Crystals of two elements: basal-plane product of resistivity and mean free path and elastic constant C33

Below are the basal-plane product of resistivity and mean free path and elastic constant C33 of 15 crystals of two elements. They were calculated with the unnamed code, using r2SCAN.

| crystal | structure | basal-plane product of resistivity and mean free path (×10⁻¹⁶ Ω m²) | C33 (GPa) |
|---|---|---|---|
| LiHf2 | I4/mmm | 17.25 | 36 |
| TiH2 | I4/mmm | 16.59 | 186 |
| ZrTe | NiAs type | 34.11 | 200 |
| AlNi | CsCl type | 7.30 | 232 |
| NbAs | NiAs type | 24.87 | 251 |
| Ta3Nb | P4/mmm | 4.46 | 266 |
| Hf2C | CdI2 type | 11.20 | 293 |
| AuRu | WC type | 6.24 | 309 |
| NbMo2 | CdI2 type | 7.41 | 318 |
| Nb2B | CdI2 type | 8.45 | 342 |
| Nb2W3 | R-3m | 9.53 | 345 |
| NbMo3 | P4/mmm | 7.76 | 453 |
| ZrN | NiAs type | 21.69 | 547 |
| NbC | NiAs type | 18.04 | 597 |
| MoC | WC type | 16.00 | 900 |

MoC had the highest elastic constant C33 in the table (900 GPa), and LiHf2 had the lowest elastic constant C33 (36 GPa). In these results, basal-plane product of resistivity and mean free path and elastic constant C33 did not appear to be related in any clear way. The mean elastic constant C33 was 597 GPa for the 3 crystals that contain carbon, and 290 GPa for the rest.